I run PBE+U calculations in VASP for 12 crystals that contain potassium, and the table shows the resulting band gap on the k-point mesh, volume per atom and maximum atomic spin moment. A gap below 0.1 eV counts as zero.

| crystal | structure | gap on the k-point mesh (eV) | volume per atom (Å³) | max. spin moment of an atom (μB) |
|---|---|---|---|---|
| RbK5Cr2O7 | Pc | 2.24 | 19.7 | 1.94 |
| K6Cr2O7 | P2_1/c | 2.27 | 19.2 | 1.94 |
| K3V2BiO8 | P-3m1 | 3.36 | 17.8 | 0.00 |
| K3Mn2F7 | I4/mmm | 3.86 | 16.5 | 4.65 |
| K2Mn2CoO4 | C2/c | 1.17 | 16.0 | 4.49 |
| K3Co2F9 | P6_3/mmc | 1.83 | 15.4 | 3.23 |
| KNaCrF6 | P6_3mc | 1.90 | 14.8 | 2.00 |
| K6V6NiO14 | R-3 | 0.00 | 13.2 | 1.77 |
| K2V4Fe2O13 | C2/m | 0.86 | 12.9 | 4.30 |
| K2Zn2Ni4O7 | P4_2/mnm | 1.71 | 12.5 | 1.77 |
| KYNi6O8 | R-3 | 1.40 | 11.8 | 1.75 |
| KMn3Cr4O12 | Im-3 | 0.00 | 10.4 | 3.94 |

The volume per atom is largest for RbK5Cr2O7, at 19.7 Å³, and smallest for KMn3Cr4O12, at 10.4 Å³. On the whole, the band gap on the k-point mesh rises with the volume per atom: where the volume per atom is larger, the band gap on the k-point mesh tends to be larger too. Compare RbK5Cr2O7 with K3Mn2F7. The volume per atom is 19.7 Å³ for RbK5Cr2O7 and 16.5 Å³ for K3Mn2F7. The band gap on the k-point mesh is 2.24 eV and 3.86 eV. So RbK5Cr2O7 has the larger volume per atom and yet the smaller band gap on the k-point mesh.